This table gives the density and volume per atom of 10 crystals of space group P-6m2. The values are results of calculations with PBE in VASP. The mean atomic mass in the table was not computed. It is fixed by the chemical formula.

| crystal | density (g/cm³) | mean atomic mass (u) | volume per atom (Å³) |
|---|---|---|---|
| TaTl3Ag3 | 11.5 | 159.7 | 23.1 |
| Bi3S | 9.7 | 164.8 | 28.2 |
| Ni2Cu | 8.9 | 60.3 | 11.2 |
| Cd7S | 7.5 | 102.4 | 22.7 |
| InBiSe4 | 6.9 | 106.6 | 25.7 |
| Ti2SnTe3 | 6.6 | 99.5 | 25.1 |
| ZrTiN | 5.8 | 51.0 | 14.5 |
| Sc2GaBiO2 | 4.8 | 66.8 | 23.1 |
| C | 3.5 | 12.0 | 5.7 |
| Al2O3 | 3.0 | 20.4 | 11.5 |

On the whole, the volume per atom is larger where the mean atomic mass is higher. This is a tendency, not a law. Compare TaTl3Ag3 and Ti2SnTe3. The mean atomic mass of TaTl3Ag3 is higher, at 159.7 u against 99.5 u. Yet its volume per atom is smaller: 23.1 Å³ against 25.1 Å³. The volume per atom reaches its maximum for Bi3S and its minimum for C. The two values are 28.2 Å³ and 5.7 Å³.